For 13 films that contain nickel, mean nearest-neighbour distance and surface energy were calculated with MACE-MPA-0, using MACE 0.3.16. The results are collected below.

```
crystal           crystal structure    film  mean nearest-neighbour distance (Å)  surface energy (J/m²)
CoNi(001)                      Pmmn  17.1 Å                                 2.44                    3.2
NiSi2P3(100)                   Imm2   7.0 Å                                 2.22                    0.8
MnNi(110)                 CsCl type   4.1 Å                                 2.45                    1.5
In4NiAg(100)                   I422  13.3 Å                                 2.75                    0.5
Al5NiPt2Ru2(110)               P4mm   4.4 Å                                 2.54                    1.6
NiRuGe2(100)                   P2_1   9.5 Å                                 2.45                    1.2
MnNiSb(110)            half-Heusler   6.3 Å                                 2.52                    1.1
NiPt3Si4(010)                P2_1/m   7.1 Å                                 2.34                    1.5
FeCoNi(010)                    Imm2   3.5 Å                                 2.40                    2.2
NiRu(10-10)                    R-3m   4.5 Å                                 2.47                    2.2
MnGaNi2(100)                 I4/mmm   5.7 Å                                 2.50                    1.8
TiNiGe2(100)                 Pmn2_1   7.7 Å                                 2.47                    1.2
Ni3Sn2(100)                    Pnma   3.5 Å                                 2.49                    1.1
```

No crystal in the table exceeds the mean nearest-neighbour distance of In4NiAg(100), 2.75 Å, and none falls below that of NiSi2P3(100), 2.22 Å. No consistent trend connects the surface energies to the mean nearest-neighbour distances in this set. CoNi(001) and MnNi(110) nearly match in mean nearest-neighbour distance (2.44 Å and 2.45 Å), whereas their surface energies stand clearly apart at 3.2 J/m² and 1.5 J/m².